In this example we consider 15 films with (100) faces. For each of them the density of states near the Fermi level and work function were calculated at the LDA level using VASP 6.6.1, and the results are collected in the following table. All structures had been relaxed beforehand, using r2SCAN.

```
crystal        crystal structure    film  DOS within 0.2 eV of the Fermi level (states/eV per atom)  work function (eV)
SrPd2Ge2(100)             I4/mmm   8.7 Å                                                      0.571               4.096
Cd2SeS(100)               P4/nmm  10.0 Å                                                      0.079               4.917
SrCu2O3(100)                Cmmm   9.8 Å                                                      0.644               4.598
Ta2Ni3(100)               P4/nmm   9.4 Å                                                      0.898               4.500
CaN2(100)                 I4/mmm   3.5 Å                                                      0.496               3.190
AlCuAg(100)                 I4mm   7.8 Å                                                      0.300               4.383
ZnAl4Ni(100)                I422   9.1 Å                                                      0.417               4.337
BaPt4Si4(100)               I4/m  16.9 Å                                                      0.344               4.483
Nb2Mo3(100)                 C2/m   6.5 Å                                                      1.205               4.334
SrPd2As2(100)             I4/mmm   8.7 Å                                                      0.408               4.178
Lu2Pd2Pb(100)             P4/mbm  11.5 Å                                                      0.518               3.560
ThPt2Si2(100)             P4/nmm   4.3 Å                                                      0.741               4.534
GaRu3(100)                I4/mmm   3.7 Å                                                      0.870               4.969
Cu3Sn(100)                  Pmmn   8.5 Å                                                      0.320               4.891
HfVSi(100)                P4/nmm   7.2 Å                                                      0.936               4.342
```

Knowing the density of states near the Fermi level of a crystal in this table does not allow a reliable guess at its work function. Of the crystals in the table, Nb2Mo3(100) has the highest density of states near the Fermi level, 1.205 states/eV per atom, and Cd2SeS(100) has the lowest, 0.079 states/eV per atom.